Calculation results for crystals of space group C2/m, volume per atom and formation energy

The table covers 13 crystals of space group C2/m. Its columns give the volume per atom and formation energy. Every value comes from a calculation with PBE in CP2K 2026.2.

```
crystal     volume per atom (Å³)  formation energy (eV/atom)
HfTa2Nb4N7                 10.89                      -1.204
NbW2Mo                     16.46                      -0.050
NbP2                       16.15                      -0.739
TaW4                       16.35                      -0.066
CaGa4                      20.91                      -0.360
HfSi2GeO8                   9.61                      -2.431
Hf2V2WMo                   17.28                      -0.131
Zr2Si3Pb                   19.19                      -0.432
Pb4Te2SeS                  31.80                      -0.473
LaHfFe4Si4                 14.87                      -0.507
Nb2Mo4N3                   12.86                      -0.504
TaMo3N2                    12.46                      -0.477
Sc3AlN4                    10.79                      -1.741
```

For Pb4Te2SeS, the volume per atom is 31.80 Å³. No other crystal here reaches that. At the other end stands HfSi2GeO8, with 9.61 Å³. The volume per atom tends to follow the formation energy. It is mostly larger where the formation energy is higher.

Check NbW2Mo and Pb4Te2SeS for yourself. NbW2Mo has the higher formation energy (-0.050 eV/atom, against -0.473 eV/atom for Pb4Te2SeS), yet its volume per atom (16.46 Å³) is smaller than that of Pb4Te2SeS (31.80 Å³). Of the crystals listed, 4 contain nitrogen. Their volume per atom averages 11.75 Å³, against 18.07 Å³ for the others. Expect slightly low densities from PBE. It usually gives volumes slightly larger than measured. Not every crystal here is known to be makeable. Some exist only on paper. Calculations like these cannot settle that.